Calculated values of work function and density of states near the Fermi level for 11 films with (010) faces are collected in the table. All calculations used SCAN and were run in GPAW. Geometries come from a separate, earlier relaxation with PBEsol.

<table>
<tr><th>crystal</th><th>crystal structure</th><th>film</th><th>work function (eV)</th><th>DOS within 0.2 eV of the Fermi level (states/eV per atom)</th></tr>
<tr><td>HfTa3Nb2(010)</td><td>–</td><td>14 Å, Hf at the surface</td><td>4.64</td><td>1.369</td></tr>
<tr><td>TaNb(010)</td><td>–</td><td>14 Å, Nb at the surface</td><td>4.72</td><td>1.238</td></tr>
<tr><td>WMo(010)</td><td>–</td><td>9 Å, Mo at the surface</td><td>4.80</td><td>0.771</td></tr>
<tr><td>Nb2AsP(010)</td><td>Imm2</td><td>8.5 Å</td><td>4.65</td><td>0.666</td></tr>
<tr><td>TaW2Mo(010)</td><td>–</td><td>9 Å, Ta at the surface</td><td>4.85</td><td>0.621</td></tr>
<tr><td>TiSi(010)</td><td>Cmmm</td><td>10.3 Å</td><td>3.68</td><td>0.619</td></tr>
<tr><td>Ti2TaSi3(010)</td><td>–</td><td>12 Å, Ta at the surface</td><td>3.88</td><td>0.608</td></tr>
<tr><td>TiSi2(010)</td><td>Fddd</td><td>10.2 Å</td><td>4.70</td><td>0.524</td></tr>
<tr><td>PtIrSi2(010)</td><td>P2_1/m</td><td>7.1 Å</td><td>5.01</td><td>0.407</td></tr>
<tr><td>WMoSi4(010)</td><td>Cmmm</td><td>11.7 Å</td><td>4.59</td><td>0.265</td></tr>
<tr><td>Si3Ge4C(010)</td><td>Cm</td><td>7.5 Å</td><td>4.64</td><td>0.108</td></tr>
</table>

No crystal in the table exceeds PtIrSi2(010) in work function, at 5.01 eV, and none falls below TiSi(010), at 3.68 eV. Across the table, the work function varies without evident dependence on the density of states near the Fermi level. The 3 crystals that contain titanium have a mean work function of 4.09 eV, the others one of 4.74 eV.